Band gap and density of crystals of space group R3m

What follows is a table of band gap and density for 12 crystals of space group R3m, computed with AM05 in Quantum ESPRESSO.

\begin{tabular}{lrr}
\hline
crystal & band gap (eV) & density (g/cm³) \\
\hline
Bi7Sb & 0.0 & 9.559 \\
NiCuTeSe & 0.0 & 8.003 \\
Hg2TeS & 0.0 & 7.656 \\
ZnHgTeSe & 0.0 & 6.846 \\
CdHgTeSe & 0.0 & 6.781 \\
Cd3Hg2Te5 & 0.0 & 6.516 \\
GaInBiAs & 0.0 & 6.468 \\
ZnCdTe2 & 0.7 & 5.736 \\
Zn2TeS & 0.3 & 5.114 \\
GaAlN2 & 2.6 & 4.724 \\
LiNbO3 & 2.8 & 3.951 \\
Mg2TeS & 1.5 & 3.103 \\
\hline
\end{tabular}

Bi7Sb has the highest density here (9.559 g/cm³), and Mg2TeS the lowest (3.103 g/cm³). By and large, the band gap is smaller for crystals whose density is higher. Against the tendency, ZnCdTe2 and Zn2TeS stand the other way round in band gap: ZnCdTe2 has the higher density (5.736 g/cm³ vs. 5.114 g/cm³), but a band gap of 0.7 eV, which is larger than 0.3 eV.